Crystals of space group Cmc2_1, calculated band gaps

VASP calculations with HSE06 gave the band gaps of the 13 crystals of space group Cmc2_1 tabulated below. Before these calculations, each structure was relaxed with PBE. The mean atomic mass is not calculated but follows from the formula.

```
crystal,band gap (eV),mean atomic mass (u)
Si2N2O,6.393,20.0
Al3PN2,3.477,23.3
Si2P2O,2.268,26.8
Ti2N2O,3.171,27.9
Ti2SN2,2.150,31.2
Sc2ZrGeO7,3.454,33.3
MgZn2O3,3.174,33.8
Sc2ZrHfO7,4.695,42.9
Al3As2P,2.505,43.6
AlIn2N3,1.922,49.8
CsKSe3,1.679,81.8
Cs2Se3,1.671,100.5
HfSiTe4,1.002,119.5
```

Si2N2O has the largest band gap in the table (6.393 eV), HfSiTe4 the smallest band gap (1.002 eV). The band gap mostly falls as the mean atomic mass rises, being smaller in crystals whose mean atomic mass is higher. Sc2ZrHfO7 is an exception: its mean atomic mass is higher than that of Si2P2O (42.9 u against 26.8 u), yet its band gap is larger (4.695 eV against 2.268 eV). With almost equal mean atomic mass, 42.9 u for Sc2ZrHfO7 and 43.6 u for Al3As2P, the two differ clearly in band gap: 4.695 eV against 2.505 eV. Of the crystals, 6 contain oxygen. Their mean band gap is 3.859 eV, against 2.058 eV for the rest.